We calculated the electron affinity, ionisation energy and minimum direct gap of 13 sheets that contain selenium with PBEsol+D3, using GPAW 26.7.0, and collected the results in the table below. For the structures, we relied on a prior relaxation with PBE+D3(BJ).

```
crystal,form,electron affinity (eV),ionisation energy (eV),minimum direct gap (eV)
BiSbTe2Se,"turned 180°, Te over Sb",4.3,4.79,0.573
Sb2Te2Se,2 layers,4.2,4.63,0.448
SnSeS,5 layers,5.3,5.97,0.901
Bi2TeSe2,single layer,4.8,5.92,1.228
Sb2Se3,2 layers,4.1,4.87,0.858
Ga3SeS2,2 layers,4.0,5.73,1.747
GaInSe2,4 layers,4.8,5.46,0.653
GeSn2Se6,single layer,5.2,5.71,0.856
BiSbTeSe2,"parallel, Se over Sb",4.8,5.38,0.660
InSe,single layer,3.8,5.47,1.949
In2SeS,2 layers,4.9,5.98,1.162
Bi2Se3,3 layers,5.0,5.36,0.375
InBiSe3,single layer,5.1,5.72,0.578
```

Of all the crystals listed, InSe has the largest minimum direct gap at 1.949 eV, while Bi2Se3 has the smallest at 0.375 eV. There is a tendency for a higher ionisation energy to come with a larger minimum direct gap, with some exceptions.

The trend does not hold for SnSeS and InSe. The ionisation energy is 5.97 eV for SnSeS and 5.47 eV for InSe, while the minimum direct gap is 0.901 eV for SnSeS, which is smaller than the 1.949 eV of InSe. With ionisation energies of 5.73 eV and 5.71 eV, Ga3SeS2 and GeSn2Se6 are almost level, but the minimum direct gap separates them clearly: 1.747 eV against 0.856 eV. Among the 3 crystals that contain sulfur, the mean minimum direct gap comes to 1.270 eV. The other crystals reach a mean of 0.818 eV.